For 11 crystals that contain sodium, we calculated elastic constant C12, elastic constant C11 and formation energy with PET-OMAD-S as implemented in UPET 0.3.1, and the results are collected below.

| crystal | structure | C12 (GPa) | C11 (GPa) | formation energy (eV/atom) |
|---|---|---|---|---|
| Na2HCl | P4/mbm | 4.00 | 59.7 | −0.878 |
| KNaTe | P4/nmm | 5.54 | 29.4 | −0.984 |
| Na2Zn2SiSe | P4mm | 8.23 | 82.7 | −0.343 |
| KNaMg2As2 | P4mm | 8.64 | 67.2 | −0.645 |
| Na3LiI4 | P-43m | 9.96 | 12.9 | −1.302 |
| Na2HgCl3 | P-3m1 | 18.78 | 42.7 | −1.227 |
| Na2AgSn | F-43m | 30.96 | 46.9 | −0.142 |
| NaSb2 | cubic Laves | 34.42 | 47.5 | −0.163 |
| NaAu2 | cubic Laves | 69.22 | 110.4 | −0.308 |
| Na4HgRh2Si | R3m | 84.19 | 58.9 | 0.089 |
| NaCdC12 | P6/mmm | 105.65 | 584.0 | 0.018 |

As a rule, crystals with a higher elastic constant C12 here also have a higher formation energy, though not every pair follows it. The tendency does not hold for Na3LiI4 and Na2HCl. The elastic constant C12 is 9.96 GPa for Na3LiI4 and 4.00 GPa for Na2HCl, while the formation energy is −1.302 eV/atom and −0.878 eV/atom respectively, so the formation energy of Na3LiI4 is lower. The formation energy runs from −1.302 eV/atom for Na3LiI4 up to 0.089 eV/atom for Na4HgRh2Si.